# Density of states near the Fermi level, substitution energy, change in volume per atom and distance to the site's neighbours of yttrium-doped crystals

For 16 yttrium-doped crystals, the density of states near the Fermi level, substitution energy, change in volume per atom and distance to the site's neighbours were calculated with r2SCAN, using VASP. The results are given in the following table.

| crystal | crystal structure | defect | DOS within 0.4 eV of the Fermi level (states/eV per atom) | substitution energy (eV) | change in volume (%) | mean distance to neighbours (Å) |
|---|---|---|---|---|---|---|
| SrCu4As2 | R-3m | Y-doped, cell of 28 atoms | 0.20 | -0.102 | -2.48 | 3.241 |
| SrAl4 | I4/mmm | Y-doped, cell of 25 atoms | 0.32 | 0.224 | -2.18 | 3.444 |
| SrPd2Ge2 | I4/mmm | Y-doped, cell of 25 atoms | 0.52 | -0.328 | -2.02 | 3.379 |
| SrAg2Si2 | I4/mmm | Y-doped, cell of 25 atoms | 0.28 | -0.497 | -1.93 | 3.315 |
| SrPd2As2 | I4/mmm | Y-doped, cell of 25 atoms | 0.38 | -0.064 | -1.45 | 3.315 |
| LaSn3 | Cu3Au type | Y-doped, cell of 32 atoms | 0.53 | 0.603 | -0.78 | 3.336 |
| CaRuO3 | P6_322 | Y-doped, cell of 30 atoms | 0.57 | -2.099 | -0.78 | 2.295 |
| CaSi2 | R-3m | Y-doped, cell of 36 atoms | 0.27 | -0.186 | -0.66 | 3.058 |
| ZrMo2 | cubic Laves | Y-doped, cell of 24 atoms | 0.61 | 0.921 | 0.88 | 3.213 |
| HfW2 | cubic Laves | Y-doped, cell of 24 atoms | 0.47 | 1.331 | 1.12 | 3.213 |
| CdO | rock salt | Y-doped, cell of 32 atoms | 0.04 | -5.793 | 1.38 | 2.303 |
| HfNb3C4 | R-3m | Y-doped, cell of 32 atoms | 0.31 | 1.582 | 1.40 | 2.376 |
| LuH2 | fluorite | Y-doped, cell of 24 atoms | 0.19 | -0.112 | 1.46 | 2.221 |
| ZrZn2 | cubic Laves | Y-doped, cell of 24 atoms | 0.90 | 0.078 | 1.52 | 3.130 |
| NbW2 | cubic Laves | Y-doped, cell of 24 atoms | 0.74 | 0.001 | 1.60 | 3.176 |
| TiVSi2 | Cmmm | Y-doped, cell of 32 atoms | 0.65 | -0.130 | 6.78 | 3.033 |

The largest distance to the site's neighbours in the table was found for Y-doped SrAl4 (3.444 Å), the smallest for Y-doped LuH2 (2.221 Å). On the whole, the change in volume per atom decreased as the distance to the site's neighbours increased, so that crystals with a larger distance to the site's neighbours mostly had a smaller change in volume per atom. A comparison of Y-doped NbW2 and Y-doped CaRuO3 gave a contrary result: Y-doped NbW2 had a larger distance to the site's neighbours (3.176 Å, against 2.295 Å for Y-doped CaRuO3), but its change in volume per atom was larger (1.60 %, against -0.78 %). The distance to the site's neighbours was almost equal for Y-doped CaSi2 (3.058 Å) and Y-doped TiVSi2 (3.033 Å), whereas the change in volume per atom was -0.66 % for the former and 6.78 % for the latter. Among the crystals in the table, 5 contain strontium. Their mean distance to the site's neighbours was 3.339 Å, while that of the others was 2.850 Å.

The defects were treated as neutral, and their energies referred to atoms exchanged with the pure elements.